For 9 silicon vacancies, the maximum shift of a host atom and outward shift of the neighbours were calculated with PBEsol, using VASP 6.6.1. The results are collected in the table that follows.

```
crystal	crystal structure	defect	max. shift of a host atom (Å)	mean outward shift of neighbours (Å)
Si2GeC	P3m1	Si vacancy (site 5 of 6), cell of 35 atoms	0.501	0.4
TaSiC2	P3m1	Si vacancy, cell of 35 atoms	0.408	0.4
Sr5Si2Se	P4/mmm	Si vacancy, cell of 31 atoms	0.476	0.2
Si5GeN8	F-43m	Si vacancy (6-fold site), cell of 27 atoms	0.216	0.2
Si3GeO8	Cmmm	Si vacancy (site 2 of 2), cell of 23 atoms	0.120	0.1
MoSi2	I4/mmm	Si vacancy, cell of 26 atoms	0.099	0.0
WMoSi4	P2_1/m	Si vacancy (next to 3 Mo, 5 Si and 2 W), cell of 23 atoms	0.118	0.0
SiGe	P3m1	Si vacancy (site 3 of 4), cell of 31 atoms	0.414	-0.2
Si5Ge2	R3m	Si vacancy (site 3 of 10), cell of 41 atoms	1.892	-0.5
```

The maximum shift of a host atom does not appear to follow the outward shift of the neighbours in any recognisable way here.